**Table of crystals of space group R-3m that contain bismuth with their band gap, volume per atom and density**

Each row of the table belongs to one of 12 crystals of space group R-3m that contain bismuth and shows its band gap, volume per atom and density, as the unnamed code calculates them with PBEsol.

\begin{tabular}{lrrr}
\hline
crystal & band gap (eV) & volume per atom (Å³) & density (g/cm³) \\
\hline
RbBiF4 & 4.7 & 18.164 & 5.644 \\
CsBiF4 & 4.6 & 19.556 & 5.914 \\
NaBiS2 & 1.4 & 23.456 & 5.240 \\
KBiS2 & 1.4 & 26.568 & 4.878 \\
Th2Sn3Bi3 & 0.0 & 27.527 & 10.912 \\
GeBi2Te2Se2 & 0.0 & 27.627 & 7.760 \\
AlInBi2 & 0.0 & 27.750 & 8.374 \\
AgSnBi & 0.0 & 28.001 & 8.610 \\
MgSn2Bi2 & 0.0 & 29.293 & 7.706 \\
Sn6BiAs3 & 0.0 & 31.495 & 6.042 \\
TlBiTe2 & 0.2 & 33.739 & 8.226 \\
Bi & 0.0 & 34.424 & 10.081 \\
\hline
\end{tabular}

In most cases, a crystal with a larger band gap shows a lower density. TlBiTe2 runs against this tendency: its band gap is larger than that of Sn6BiAs3 (0.2 eV against 0.0 eV), yet its density is higher (8.226 g/cm³ against 6.042 g/cm³). Of all entries, Th2Sn3Bi3 has the highest density, at 10.912 g/cm³, and KBiS2 the lowest density, at 4.878 g/cm³.